Sulfur-doped crystals: substitution energy and density of states near the Fermi level

We calculated the substitution energy and density of states near the Fermi level of 8 sulfur-doped crystals with PBEsol, using GPAW 26.7.0. The values are collected below.

```
crystal    crystal structure                     defect  substitution energy (eV)  DOS within 0.4 eV of the Fermi level (states/eV per atom)
Hf2Ta3C5                R-3m  S-doped, cell of 30 atoms                    -0.081                                                      0.270
Ti2InN3                P-3m1  S-doped, cell of 24 atoms                     1.434                                                      0.287
AgAsPI                  Pmm2  S-doped, cell of 32 atoms                    -0.877                                                      0.310
MoP                  WC type  S-doped, cell of 36 atoms                     0.423                                                      0.380
LuNi2B2C              I4/mmm  S-doped, cell of 30 atoms                     1.102                                                      0.411
Ti3Nb2N5                C2/m  S-doped, cell of 30 atoms                     2.440                                                      0.438
Zr2HfTiN2               Amm2  S-doped, cell of 24 atoms                     1.167                                                      0.493
TiMoN2                 P-6m2  S-doped, cell of 36 atoms                     2.916                                                      0.546
```

There is a general tendency for the substitution energy to be higher in crystals where the density of states near the Fermi level is higher. The tendency does not hold for S-doped MoP and S-doped Ti2InN3. With a density of states near the Fermi level of 0.380 states/eV per atom against 0.287 states/eV per atom, S-doped MoP still has a substitution energy of 0.423 eV, which is lower than the 1.434 eV of S-doped Ti2InN3. The 4 crystals that contain titanium have a mean substitution energy of 1.989 eV, the others one of 0.142 eV. At the two ends of the substitution energy range are S-doped TiMoN2, with 2.916 eV, and S-doped AgAsPI, with -0.877 eV. The defects are neutral, and their energies are for atoms exchanged with the pure elements.